The table lists longitudinal speed of sound, elastic constant C13 and Debye temperature for 14 crystals of space group R3m, calculated with MACE-MPA-0 in MACE 0.3.16. Unlike the other columns, the mean atomic mass follows from the formula alone.

| crystal | mean atomic mass (u) | longitudinal speed of sound (km/s) | C13 (GPa) | elastic Debye temperature (K) |
|---|---|---|---|---|
| CuGeBiSe | 106.03 | 3.2 | 30.2 | 167.7 |
| Bi5Sb3 | 176.27 | 2.4 | 26.6 | 116.4 |
| CuTeCN | 54.29 | 3.8 | 33.4 | 204.7 |
| Mg5SeS4 | 32.87 | 5.9 | 36.2 | 331.2 |
| PtPbTeS | 140.49 | 2.7 | 53.0 | 116.0 |
| ZrHf2Cr2N5 | 62.22 | 6.2 | 151.7 | 516.8 |
| Zr3Ta4C7 | 77.25 | 7.5 | 206.3 | 637.0 |
| HfWSiC | 100.61 | 4.3 | 88.2 | 315.1 |
| NbWSiC | 79.21 | 5.0 | 133.6 | 346.3 |
| Li2Ta3MnO8 | 52.83 | 4.2 | 49.9 | 292.9 |
| Mg2TeS | 52.07 | 4.7 | 32.4 | 249.1 |
| Ti2Nb2VN5 | 40.25 | 8.1 | 218.6 | 672.1 |
| Al2In5Sb7 | 105.74 | 3.6 | 24.4 | 194.6 |
| ScZn3InO6 | 41.08 | 6.0 | 77.5 | 421.6 |

Crystals whose Debye temperature is higher tend to have a higher longitudinal speed of sound as well. One case against the tendency is Bi5Sb3 versus PtPbTeS: Debye temperature 116.4 K against 116.0 K, but longitudinal speed of sound 2.4 km/s against 2.7 km/s, so the longitudinal speed of sound of Bi5Sb3 is lower.

The 3 crystals that contain nitrogen have a mean longitudinal speed of sound of 6.0 km/s, the others one of 4.5 km/s. Ti2Nb2VN5 shows the highest longitudinal speed of sound here (8.1 km/s), while Bi5Sb3 shows the lowest (2.4 km/s).